Scope: 12 crystals that contain mercury. Quantities: mean nearest-neighbour distance and band gap. Method: HSE06, run in the unnamed code. No calculation is needed for the mean atomic mass, which follows from the formula.

```
crystal             mean nearest-neighbour distance (Å)  mean atomic mass (u)  band gap (eV)
CdHgC2N4 (P-3m1)                                   1.52                 49.13            2.1
Zn2HgO3 (R-3m)                                     2.05                 63.22            2.1
Cu2HgGeTeSeS2 (Cm)                                 2.38                 83.88            0.8
Zn3HgSe4 (Cm)                                      2.49                 89.08            1.5
ZnHgSe2 (Cm)                                       2.52                105.98            0.9
Hg4SeS3 (Pmm2)                                     2.58                122.19            0.2
AlGaCu10Hg4 (Cmmm)                                 2.59                 95.91            0.0
GaCu5Hg2 (Fmmm)                                    2.60                 98.58            0.0
Ag2HgSiTe4 (I-42m)                                 2.64                119.35            0.7
Cu2HgPbTe4 (I-42m)                                 2.67                130.66            0.0
Mg4CdHg5Te10 (C2)                                  2.81                124.43            1.2
HgSe (rock salt)                                   2.87                139.78            0.0
```

The 3 crystals that contain zinc have a mean band gap of 1.5 eV. The others average 0.6 eV. The mean nearest-neighbour distance and the band gap tend to move in opposite directions. Where the mean nearest-neighbour distance is larger, the band gap is mostly smaller. The tendency does not hold for Mg4CdHg5Te10 and Hg4SeS3. Although Mg4CdHg5Te10 has the larger mean nearest-neighbour distance, 2.81 Å against 2.58 Å, its band gap of 1.2 eV is larger than the 0.2 eV of Hg4SeS3.